# Table: density and lattice parameter a for crystals of space group P4/mbm that contain gallium

This page gives calculated density and lattice parameter a for 11 crystals of space group P4/mbm that contain gallium. The calculations were done in UPET at the PET-OMat-S level.

<table>
<tr><th>crystal</th><th>density (g/cm³)</th><th>a (Å)</th></tr>
<tr><td>Ga2Mo3</td><td>9.224</td><td>6.754</td></tr>
<tr><td>Ta3Ga2</td><td>13.530</td><td>6.899</td></tr>
<tr><td>LiSc2Ga2</td><td>4.010</td><td>6.907</td></tr>
<tr><td>Nb3Ga2</td><td>8.142</td><td>6.946</td></tr>
<tr><td>Ga3Ge2</td><td>5.857</td><td>7.182</td></tr>
<tr><td>Hf3Ga2</td><td>11.557</td><td>7.227</td></tr>
<tr><td>Zr3Ga2</td><td>6.826</td><td>7.342</td></tr>
<tr><td>GaTlTeSe</td><td>6.600</td><td>8.460</td></tr>
<tr><td>Mn2Ga5</td><td>7.301</td><td>8.806</td></tr>
<tr><td>V2Ga5</td><td>6.884</td><td>9.006</td></tr>
<tr><td>Ga5Mo2</td><td>7.868</td><td>9.092</td></tr>
</table>

The largest lattice parameter a in the table belongs to Ga5Mo2 (9.092 Å), the smallest lattice parameter a to Ga2Mo3 (6.754 Å). There is no clear pattern linking the density to the lattice parameter a in this table. With a lattice parameter a of 7.182 Å for Ga3Ge2 and 7.227 Å for Hf3Ga2, the two are almost equal there, yet the density is 5.857 g/cm³ against 11.557 g/cm³.